Results for crystals that contain germanium: formation energies

I ran PBE calculations in GPAW for 8 crystals that contain germanium, and the table gives the resulting formation energies. I took the mean atomic mass directly from the formula, as it did not come out of the calculations.

```
crystal       structure  mean atomic mass (u)  formation energy (eV/atom)
YPd3Ge             P4mm                 96.16                      -0.751
Si8Ge6SnPb5          Pm                 90.76                       0.271
GeSnTeS             R3m                 87.75                      -0.238
SiGeSn2            C2/m                 84.53                       0.096
ZnFeRuGe         I4/mmm                 73.73                      -0.006
HfGe3O8            Immm                 43.70                      -1.989
Zr2HfSi2GeN8         Pm                 42.99                      -0.915
ZrGe2O6            C222                 36.94                      -2.103
```

Crystals with a higher formation energy mostly had a higher mean atomic mass as well. One exception was SiGeSn2: its formation energy was higher than that of YPd3Ge (0.096 eV/atom against -0.751 eV/atom), yet its mean atomic mass was lower (84.53 u against 96.16 u). Of all the crystals in the table, Si8Ge6SnPb5 came out with the highest formation energy, 0.271 eV/atom, while ZrGe2O6 came out with the lowest formation energy, -2.103 eV/atom. Whether all of these crystals can be made was not something the calculations could show, and a few exist only on paper.